Calculations were carried out with VASP at the mBEEF level for 11 crystals that contain tin. The band gap and volume per atom obtained are listed below.

<table>
<tr><th>crystal</th><th>structure</th><th>band gap (eV)</th><th>volume per atom (Å³)</th></tr>
<tr><td>SnSe2</td><td>Fd-3m</td><td>0.94</td><td>27.62</td></tr>
<tr><td>SnS2</td><td>Fd-3m</td><td>1.79</td><td>24.11</td></tr>
<tr><td>TiSnO4</td><td>I-4m2</td><td>2.81</td><td>12.67</td></tr>
<tr><td>GeSn</td><td>zinc blende</td><td>0.00</td><td>28.83</td></tr>
<tr><td>SrSnO3</td><td>cubic perovskite</td><td>1.98</td><td>13.53</td></tr>
<tr><td>BaSnO3</td><td>R-3</td><td>3.53</td><td>16.41</td></tr>
<tr><td>ZrSnO4</td><td>I4_1/a</td><td>3.79</td><td>11.52</td></tr>
<tr><td>HfTi5Sn4</td><td>P4/m</td><td>0.00</td><td>19.51</td></tr>
<tr><td>GeSn</td><td>Pmma</td><td>0.00</td><td>29.00</td></tr>
<tr><td>Nb6AlSn</td><td>Pm-3</td><td>0.00</td><td>17.60</td></tr>
<tr><td>In2Au2Sn</td><td>P-3m1</td><td>0.00</td><td>23.31</td></tr>
</table>

Crystals with a larger volume per atom tend to have a smaller band gap. SnSe2 goes against this: its volume per atom is larger than that of HfTi5Sn4 (27.62 Å³ against 19.51 Å³), yet its band gap is larger (0.94 eV against 0.00 eV). The mean band gap is 3.03 eV for the 4 crystals that contain oxygen and 0.39 eV for those that do not.